Data: electron affinity, band gap and surface energy of films that contain magnesium

Below are electron affinity, band gap and surface energy for 8 films that contain magnesium. The values were computed with PBE, using VASP.

| crystal | crystal structure | film | electron affinity (eV) | band gap (eV) | surface energy (J/m²) |
|---|---|---|---|---|---|
| Mg2SnO4(100) | Pbam | 7.8 Å | 4.850 | 1.7 | 1.510 |
| MgCdS2(11-20) | R-3m | 15.2 Å | 4.295 | 0.9 | 0.694 |
| MgZn2O3(110) | Cmc2_1 | 9.7 Å | 3.856 | 1.8 | 1.054 |
| Mg3Se2S(11-20) | P3m1 | 8.3 Å | 3.397 | 2.8 | 0.458 |
| Mg5Se2S3(11-20) | R3m | 8.2 Å | 3.288 | 3.0 | 0.477 |
| MgSiN2(110) | I-42d | 4.9 Å | 3.056 | 1.9 | 2.018 |
| MgO(110) | rock salt | 18.0 Å | 2.551 | 2.1 | 2.165 |
| CsMgCl3(11-20) | P6_3/mmc | 7.4 Å | 2.018 | 4.8 | 0.133 |

Of the crystals listed, CsMgCl3(11-20) has the largest band gap and MgCdS2(11-20) the smallest. Crystals with a larger electron affinity mostly have a smaller band gap. The tendency does not hold for Mg3Se2S(11-20) and MgSiN2(110). Although the electron affinity of Mg3Se2S(11-20) (3.397 eV) is larger than that of MgSiN2(110) (3.056 eV), its band gap (2.8 eV) is larger than that of MgSiN2(110) (1.9 eV).